Below are maximum atomic spin moment, mean nearest-neighbour distance and density of 6 crystals of space group P2, calculated with r2SCAN using VASP. Mean atomic masses come straight from the formulas, not from the calculations.

\begin{tabular}{lrrrr}
\hline
crystal & max. spin moment of an atom (μB) & mean nearest-neighbour distance (Å) & density (g/cm³) & mean atomic mass (u) \\
\hline
ZrHfCoNi3Si4 & 1.01 & 2.3694 & 7.632 & 62 \\
Hf2TiTaO8 & 0.84 & 2.0004 & 7.460 & 59 \\
LaTiTaNbO8 & 0.83 & 1.9618 & 6.411 & 49 \\
Hf2TiVO8 & 0.97 & 1.9406 & 6.467 & 49 \\
HfTiNbMoO8 & 2.32 & 1.9716 & 5.810 & 45 \\
MgCuMo2O8 & 0.69 & 1.8536 & 5.215 & 34 \\
\hline
\end{tabular}

Density ranges from 5.215 g/cm³ for MgCuMo2O8 up to 7.632 g/cm³ for ZrHfCoNi3Si4. On the whole, mean atomic mass follows density: where the density is higher, the mean atomic mass tends to be higher.